Here we gather the calculated electron affinity, band gap and ionisation energy of 8 sheets that contain phosphorus. Every value was obtained with LDA using GPAW. The structures used here were not relaxed with the same method but had been relaxed beforehand with PBE+D3(BJ).

| crystal | form | electron affinity (eV) | band gap (eV) | ionisation energy (eV) |
|---|---|---|---|---|
| NbInP2Br2 | single layer | 5.68 | 0.4 | 6.04 |
| SnP2S6 | 2 layers | 5.29 | 1.1 | 6.37 |
| PtPBr | 3 layers | 4.91 | 0.4 | 5.35 |
| GeP | 3 layers | 4.52 | 0.5 | 4.98 |
| AgBiP2Se6 | 2 layers | 4.43 | 1.2 | 5.65 |
| AsPS3 | 4 layers | 3.93 | 1.6 | 5.53 |
| P2S3 | single layer | 3.73 | 2.1 | 5.81 |
| P2Se3 | single layer | 3.50 | 1.9 | 5.35 |

Crystals with a larger band gap tend to have a smaller electron affinity, although this is a tendency rather than a strict rule. A counterexample is provided by SnP2S6, whose band gap of 1.1 eV is larger than the 0.4 eV of PtPBr, while its electron affinity (5.29 eV) is nevertheless larger than the 4.91 eV of PtPBr. A mean band gap of 1.6 eV is found for the 3 crystals that contain sulfur, against 0.9 eV for all the rest.